Computed with PBEsol (VASP 6.6.1): formation energy, band gap and density for 8 crystals of space group C2 that contain oxygen.

```
crystal,formation energy (eV/atom),band gap (eV),density (g/cm³)
Al5BO,-0.347,0.00,2.2
AlGaCu2Se2O2,-0.952,0.00,5.5
Zn2CuO3,-1.098,0.00,5.8
GePb2O6,-1.117,0.28,8.2
WSiGe2O8,-1.880,1.43,4.0
Si3PbO8,-2.290,1.98,3.8
HfSi3O8,-2.977,5.19,3.0
Sc3InSi4O14,-3.040,4.04,3.8
```

Al5BO tops the table in formation energy with -0.347 eV/atom, while Sc3InSi4O14 sits at the bottom with -3.040 eV/atom. The band gap and the formation energy tend to move in opposite directions: larger band gap, lower formation energy. HfSi3O8 and Sc3InSi4O14 go against this: HfSi3O8 has the larger band gap (5.19 eV vs 4.04 eV), yet its formation energy is higher (-2.977 eV/atom vs -3.040 eV/atom). Averaged over the 4 crystals that contain silicon, the formation energy is -2.547 eV/atom, against -0.879 eV/atom for the rest.

Expect band gaps from PBEsol to be somewhat smaller than experiment.